# Films with (11-20) faces with their calculated density of states near the Fermi level and work function

This table gives calculated density of states near the Fermi level and work function for 7 films with (11-20) faces. The method is vdW-DF-C09, and the calculations were done in SIESTA 5.4.2. The structures come from an earlier relaxation with PBE.

```
crystal         crystal structure   film  DOS within 0.2 eV of the Fermi level (states/eV per atom)  work function (eV)
CoNiAs2(11-20)              P-3m1  5.4 Å                                                      0.804                4.82
MoSi3C4(11-20)               P3m1  7.8 Å                                                      0.273                4.82
PtTe(11-20)                  R-3m  5.9 Å                                                      0.636                4.62
CrN(11-20)                WC type  9.4 Å                                                      0.908                4.56
FeNi(11-20)               WC type  5.0 Å                                                      1.065                4.07
Nb2CN(11-20)                 P3m1  8.3 Å                                                      0.524                3.78
AlWN2(11-20)                 P3m1  7.5 Å                                                      0.176                3.68
```

The mean work function is 4.01 eV for the 3 crystals that contain nitrogen and 4.58 eV for all others. The work function does not follow the density of states near the Fermi level in any consistent way here.